Table: elastic constant C44 and Debye temperature for crystals that contain iron

For 16 crystals that contain iron I calculated the elastic constant C44 and Debye temperature with PBE, using GPAW 26.7.0, and the following table sets out the results.

```
crystal	structure	C44 (GPa)	elastic Debye temperature (K)
FeSi2	P4/mmm	113.28	704
VAlFe2	Heusler	138.04	659
Fe3SnC	Pm-3m	118.75	586
NbAlFe2	Heusler	128.54	585
TaNbAl2Fe4	R-3m	133.51	548
Fe3Si	Fm-3m	145.14	527
TaAlFe2	Heusler	141.70	519
FeNi3	Cu3Au type	132.29	500
MgFeCo2	Heusler	103.97	456
Fe3Ge	Cu3Au type	108.72	426
FeRu2Sn	Heusler	108.62	394
FeRh	CsCl type	106.19	393
TaFe3	Fm-3m	110.09	387
TaFeSb	half-Heusler	77.50	360
FeSe	NiAs type	31.20	298
FePt3	Cu3Au type	99.74	289
```

If we sort the table by Debye temperature, FePt3 comes at one end with 289 K and FeSi2 at the other with 704 K. On the whole, crystals with a higher Debye temperature also have a higher elastic constant C44, though the rule is not strict. Compare FeSi2 and TaAlFe2. The Debye temperature is 704 K for FeSi2 and 519 K for TaAlFe2, the elastic constant C44 113.28 GPa and 141.70 GPa. Here the crystal with the higher Debye temperature has the lower elastic constant C44, contrary to the trend. Of the crystals in the table, 4 contain aluminium. Their mean Debye temperature is 578 K, against 443 K for the remaining ones. Going down the group in the series VAlFe2 659 K, NbAlFe2 585 K, TaAlFe2 519 K, the Debye temperature falls at every step.